Using HSE06 in the unnamed code, the formation energy, lattice parameter a and band gap were calculated for 7 crystals of space group I-4 that contain phosphorus, and these values make up the table below. The mean atomic mass in the table is not a result of the calculations, since it follows directly from the chemical formula.

```
crystal    mean atomic mass (u)  formation energy (eV/atom)  a (Å)  band gap (eV)
Ag2AsPN4                  47.21                      0.2362  4.956           2.72
SiSnPb2P4                 85.64                      0.0645  6.824           0.42
Cu2SiSnP4                 49.72                     -0.0409  5.427           0.00
MgCdPb2P4                 84.38                     -0.0683  5.986           0.66
Cd2SiSnP4                 61.94                     -0.2195  5.809           1.97
Zn2SiSnP4                 50.18                     -0.3183  5.533           2.03
Zn2GaPN4                  35.94                     -0.5126  4.479           3.86
```

The order of the crystals by lattice parameter a is identical to their order by mean atomic mass, with no exceptions in this table. Taking only the 4 crystals that contain silicon, the mean lattice parameter a is 5.898 Å, while for the remaining crystals it is 5.140 Å. Of all the crystals in the table, SiSnPb2P4 has the largest lattice parameter a at 6.824 Å, while Zn2GaPN4 has the smallest lattice parameter a at 4.479 Å.

It should be kept in mind that calculations of this kind do not show whether all of these crystals can actually be made, and some of them exist only on paper.